Table of surface energy and mean nearest-neighbour distance for films with (010) faces

For 10 films with (010) faces, surface energy and mean nearest-neighbour distance were calculated with PET-OMat-S in UPET and are tabulated below.

| crystal | crystal structure | film | surface energy (J/m²) | mean nearest-neighbour distance (Å) |
|---|---|---|---|---|
| Al7Co(010) | C2/m | 5.7 Å | 1.07 | 2.587 |
| Si6Ge3C(010) | Cm | 3.8 Å | 0.99 | 2.148 |
| Ge2TeSe(010) | Cm | 8.1 Å | 0.22 | 2.653 |
| Fe3NiSi2(010) | Amm2 | 7.8 Å | 1.50 | 2.370 |
| AgW3(010) | Immm | 6.6 Å | 2.38 | 2.699 |
| Al2In2BP5(010) | Cm | 3.8 Å | 0.50 | 2.190 |
| Al5Fe2Ni3(010) | C2/m | 4.0 Å | 1.80 | 2.446 |
| VW2CN2(010) | Amm2 | 8.5 Å | 2.56 | 2.090 |
| HfTiNbN3(010) | Imm2 | 4.4 Å | 1.16 | 2.145 |
| HfPtSi(010) | Pnma | 7.8 Å | 2.13 | 2.528 |

The surface energy spans from 0.22 J/m² for Ge2TeSe(010) to 2.56 J/m² for VW2CN2(010). Sorting by the mean nearest-neighbour distance gives no clear trend in the surface energy.